# Data set on films that contain oxygen: ionisation energy, net spin moment per atom and electron affinity

This section reports the ionisation energy, net spin moment per atom and electron affinity of 8 films that contain oxygen. The values were calculated with the unnamed code, using r2SCAN. The geometries were taken from an earlier relaxation with PBE.

| crystal | crystal structure | film | ionisation energy (eV) | net moment per atom (μB) | electron affinity (eV) |
|---|---|---|---|---|---|
| NaFeO2(11-20) | R-3m | 6.1 Å | 2.6 | 0.75 | 1.8 |
| Li2VO3(010) | Cc | 4.2 Å | 3.4 | 0.17 | 2.6 |
| MgCoO2(100) | Pmn2_1 | 8.2 Å | 4.0 | 0.75 | 3.1 |
| TiTaO4(110) | I4_1md | 4.8 Å | 4.2 | 0.17 | 4.1 |
| TiVO4(100) | I-4m2 | 7.5 Å | 4.8 | 0.17 | 4.8 |
| Ni2O3(0001) | R-3c | 8.8 Å | 5.5 | 0.40 | 4.9 |
| HfVO4(110) | – | 7 Å, O at the surface | 5.2 | 0.17 | 5.1 |
| Cu2P2O7(110) | C2/m | 5.2 Å | 7.4 | 0.18 | 6.4 |

When the crystals are compared in pairs, the one with the higher ionisation energy usually also has the larger electron affinity. This does not hold for Ni2O3(0001) compared with HfVO4(110). With a higher ionisation energy, 5.5 eV versus 5.2 eV, Ni2O3(0001) nonetheless has a smaller electron affinity, 4.9 eV versus 5.1 eV.